**Maximum zone-centre phonon frequency without LO shift, longitudinal speed of sound and Poisson's ratio of crystals of three elements**

Listed are 14 crystals of three elements with their maximum zone-centre phonon frequency without LO shift, longitudinal speed of sound and Poisson's ratio, as calculated with PET-OMat-S in UPET 0.3.1.

<table>
<tr><th>crystal</th><th>max. phonon at Γ, no LO shift (cm⁻¹)</th><th>longitudinal speed of sound (km/s)</th><th>Poisson's ratio</th></tr>
<tr><td>CoNiSn2 (Pnnm)</td><td>241.27</td><td>4.483</td><td>0.325</td></tr>
<tr><td>WSiGe (P4/nmm)</td><td>386.45</td><td>5.683</td><td>0.206</td></tr>
<tr><td>MgZn3Se4 (Cm)</td><td>298.33</td><td>4.281</td><td>0.308</td></tr>
<tr><td>MnGa2O4 (spinel)</td><td>661.65</td><td>6.383</td><td>0.361</td></tr>
<tr><td>MgIn3Pt2 (R3m)</td><td>210.05</td><td>3.420</td><td>0.390</td></tr>
<tr><td>HfTiGe2 (R-3m)</td><td>271.19</td><td>4.284</td><td>0.357</td></tr>
<tr><td>Ag2AuPd (P-6m2)</td><td>178.54</td><td>3.541</td><td>0.376</td></tr>
<tr><td>FeCo2Pd (Pmmm)</td><td>232.01</td><td>4.789</td><td>0.343</td></tr>
<tr><td>Mg3InC (Pm-3m)</td><td>485.69</td><td>5.479</td><td>0.257</td></tr>
<tr><td>Cr3GaN (Pm-3m)</td><td>644.06</td><td>6.559</td><td>0.317</td></tr>
<tr><td>CdSnS2 (R-3m)</td><td>220.10</td><td>4.118</td><td>0.337</td></tr>
<tr><td>Ta2NbN3 (P-6)</td><td>652.55</td><td>6.710</td><td>0.255</td></tr>
<tr><td>Nb2GaRh (Pmmm)</td><td>247.27</td><td>5.371</td><td>0.326</td></tr>
<tr><td>TaMoN2 (P-6)</td><td>669.10</td><td>6.554</td><td>0.331</td></tr>
</table>

- The longitudinal speed of sound and the maximum zone-centre phonon frequency without LO shift largely follow each other: a higher longitudinal speed of sound usually comes with a higher maximum zone-centre phonon frequency without LO shift.
- One exception is FeCo2Pd compared with MgZn3Se4: its longitudinal speed of sound is higher (4.789 km/s against 4.281 km/s), but its maximum zone-centre phonon frequency without LO shift is lower (232.01 cm⁻¹ against 298.33 cm⁻¹).
- The 3 crystals that contain nitrogen have a mean longitudinal speed of sound of 6.608 km/s, the others one of 4.712 km/s.